# Calculated band gaps for crystals that contain aluminium

Below you will find band gaps of 8 crystals that contain aluminium. The numbers come from G0W0@PBEsol calculations run in VASP. Before these calculations, the structures were relaxed with a different method, LDA. Mean atomic mass is listed for reference only. It comes from the formula, not from the calculations.

| crystal | structure | mean atomic mass (u) | band gap (eV) |
|---|---|---|---|
| Ba2TaAlO6 | P4/mmm | 57.86 | 2.5 |
| Ca2TaAlO6 | I4/m | 38.41 | 6.1 |
| AlAs | wurtzite | 50.95 | 2.3 |
| LaAlO3 | R-3c | 42.78 | 5.7 |
| AlGa2InO6 | R3 | 37.72 | 4.8 |
| Al3BN4 | P3m1 | 18.47 | 6.0 |
| TaAlPb2O6 | P4/mmm | 71.83 | 2.9 |
| AlGaO3 | R3c | 28.94 | 6.5 |

Sorting by mean atomic mass mostly sorts by band gap in reverse: crystals with a higher mean atomic mass generally show a smaller band gap. TaAlPb2O6 goes against this: its mean atomic mass is higher than that of AlAs (71.83 u against 50.95 u), yet its band gap is larger (2.9 eV against 2.3 eV). For band gap, the range runs from 2.3 eV for AlAs up to 6.5 eV for AlGaO3.